Computed maximum shift of a host atom and maximum gap near the Fermi level for oxygen interstitials

In this section I turn to 9 oxygen interstitials. Their maximum shift of a host atom and maximum gap near the Fermi level, as listed below, come from calculations with PBE+D3(BJ) that I carried out in VASP.

| crystal | crystal structure | defect | max. shift of a host atom (Å) | max. gap near the Fermi level (eV) |
|---|---|---|---|---|
| W2Se3S | P3m1 | O interstitial, cell of 25 atoms | 0.10 | 0.696 |
| WMoS4 | R3m | O interstitial, cell of 25 atoms | 0.46 | 0.531 |
| Mo2SeS3 | P3m1 | O interstitial, cell of 25 atoms | 1.51 | 0.381 |
| GaIn3TeSe3 | P3m1 | O interstitial, cell of 33 atoms | 0.61 | 0.482 |
| InTe | P6_3/mmc | O interstitial, cell of 33 atoms | 0.80 | 0.509 |
| TiSn3Se3S5 | P3m1 | O interstitial, cell of 37 atoms | 1.22 | 0.494 |
| ZrHfSeS3 | P3m1 | O interstitial, cell of 25 atoms | 0.98 | 0.444 |
| WMoSe4 | P-6m2 | O interstitial, cell of 25 atoms | 0.36 | 0.697 |
| ZrSe2 | CdI2 type | O interstitial, cell of 28 atoms | 0.96 | 0.364 |

- By and large, maximum gap near the Fermi level and maximum shift of a host atom run against each other in this table.
- Consider the O interstitial in TiSn3Se3S5 and the O interstitial in ZrSe2. The maximum gap near the Fermi level is 0.494 eV for the O interstitial in TiSn3Se3S5 and 0.364 eV for the O interstitial in ZrSe2, so the O interstitial in TiSn3Se3S5 has the larger maximum gap near the Fermi level. Its maximum shift of a host atom, however, is larger: 1.22 Å, as against 0.96 Å.
- No crystal in the table exceeds the O interstitial in WMoSe4 in maximum gap near the Fermi level (0.697 eV), and none falls below the O interstitial in ZrSe2 (0.364 eV).